The table lists ionisation energy, minimum direct gap and electron affinity for 12 films that contain oxygen, calculated with AM05 in SIESTA 5.4.2. Relaxation of the structures was done earlier, with PBEsol.

```
crystal         crystal structure                    film  ionisation energy (eV)  minimum direct gap (eV)  electron affinity (eV)
InHO2(100)                 Pmn2_1                   8.2 Å                     6.1                      1.5                   4.600
Al2O3(0001)                     –  9 Å, Al at the surface                     6.7                      5.1                   1.632
HfO2(100)                P4_2/nmc                   5.4 Å                     4.4                      2.7                   1.766
Ba2CaB2O6(100)               C2/m                   4.2 Å                     3.1                      2.7                   0.409
CdAs2O6(11-20)              P-31m                   4.9 Å                     7.4                      2.3                   5.179
MgSnO2(010)                P2_1/m                   3.5 Å                     4.4                      1.7                   2.707
ZrO2(010)                    Pnma                   3.4 Å                     7.0                      4.4                   2.736
VTlO3(010)                   Pbcm                   5.5 Å                     6.9                      3.1                   3.763
ZrTiO4(001)                  C2/m                  19.4 Å                     7.9                      2.9                   4.991
HfTiO4(100)                  P2_1                  14.6 Å                     7.1                      2.3                   4.841
Zr2N2O(001)                     –   8 Å, O at the surface                     5.2                      2.0                   3.554
Ba2TaBiO6(010)               C2/m                   9.0 Å                     4.1                      1.0                   3.110
```

CdAs2O6(11-20) has the largest electron affinity at 5.179 eV. Ba2CaB2O6(100) has the smallest electron affinity at 0.409 eV. On the whole, electron affinity follows ionisation energy: the higher the ionisation energy, the larger the electron affinity, with exceptions. One exception: the ionisation energy of Al2O3(0001) is higher than that of Ba2TaBiO6(010), 6.7 eV against 4.1 eV, yet its electron affinity, 1.632 eV, is smaller than 3.110 eV. ZrO2(010) is another exception: its ionisation energy is higher than that of InHO2(100) (7.0 eV against 6.1 eV), yet its electron affinity is smaller (2.736 eV against 4.600 eV). ZrO2(010) and HfTiO4(100) have nearly equal ionisation energy (7.0 eV, 7.1 eV) but clearly different electron affinity (2.736 eV, 4.841 eV).